# Crystals that contain zirconium: effective electron mass and band gap

The data set covers 6 crystals that contain zirconium. Their effective electron mass and band gap are computed values, from r2SCAN calculations run in VASP. Geometry relaxation was done separately with PBEsol, and the resulting structures were used as they stood.

| crystal | electron mass (mₑ) | band gap (eV) |
|---|---|---|
| ZrHfGe2O8 (Amm2) | 0.29 | 1.56 |
| ZrSiSn2O8 (Cmm2) | 0.36 | 2.67 |
| ZrZnAl2N4 (Pm) | 0.36 | 2.93 |
| SrCaZr2O6 (Fm-3m) | 0.52 | 3.90 |
| Zr2HfO6 (C2) | 0.62 | 5.06 |
| BaCaZr2O6 (Pmm2) | 0.68 | 3.81 |

Crystals with a larger band gap generally also have a larger effective electron mass, although the pattern is not without exceptions. One counter-example is SrCaZr2O6, whose band gap of 3.90 eV is larger than the 3.81 eV of BaCaZr2O6. Even so, its effective electron mass is smaller, at 0.52 mₑ compared with 0.68 mₑ.